Worked example: maximum gap near the Fermi level and defect formation energy of point defects in crystals that contain aluminium

The table below lists the maximum gap near the Fermi level and defect formation energy of 16 point defects in crystals that contain aluminium, all calculated with PBE in VASP.

```
crystal    crystal structure                                                                 defect  max. gap near the Fermi level (eV)  defect formation energy (eV)
AlGa2As3                P3m1                                    Ga-on-Al antisite, cell of 24 atoms                               0.410                          0.28
AlInAsP                  R3m                                     P-on-In antisite, cell of 28 atoms                               0.432                          1.46
AlAs             zinc blende                                    As-on-Al antisite, cell of 32 atoms                               0.529                          1.23
Y2ScAlN4                P2/m                       Al-on-Y antisite (site 1 of 2), cell of 32 atoms                               0.575                          1.61
Sc3AlInN5                 Cm                              N vacancy (site 3 of 5), cell of 29 atoms                               0.664                          2.66
GaAlP2                 P-4m2                                     P-on-Al antisite, cell of 32 atoms                               0.806                          3.14
InAlN2                   R3m                                    Al-on-In antisite, cell of 28 atoms                               0.990                         -3.29
Al5GaAs6                  Cm                                       H interstitial, cell of 37 atoms                               1.005                          1.70
NbAlPb2O6             P4/mmm                    O vacancy (next to 1 Al and 1 Nb), cell of 29 atoms                               1.197                          5.01
AlInO3                    Cm                      In-on-Al antisite (4-fold site), cell of 30 atoms                               1.534                          3.59
AlGa2InO6                 Cm                             O vacancy (next to 2 Al), cell of 29 atoms                               2.072                          5.32
Ga3AlN4                 P3m1                                       F interstitial, cell of 33 atoms                               2.217                          0.69
ScAlCu2O4               P2/m                             Cu vacancy (site 2 of 2), cell of 31 atoms                               2.323                          0.94
GaAlN2                    Cm                      Ga-on-Al antisite (site 3 of 3), cell of 48 atoms                               2.692                          1.90
NaAlO2                  R-3m  O vacancy, +1.2% biaxial strain in the (0001) plane, cell of 27 atoms                               2.824                          6.61
LaYAl2O6                 R32                                     La-on-Y antisite, cell of 40 atoms                               4.432                         -0.06
```

The maximum gap near the Fermi level ranges from 0.410 eV for the Ga-on-Al antisite in AlGa2As3 to 4.432 eV for the La-on-Y antisite in LaYAl2O6. Sorting the crystals by maximum gap near the Fermi level does not bring any order into the defect formation energy. Compare the Al-on-In antisite in InAlN2 and the H interstitial in Al5GaAs6. The maximum gap near the Fermi level hardly differs (0.990 eV against 1.005 eV), while the defect formation energy differs clearly (-3.29 eV against 1.70 eV).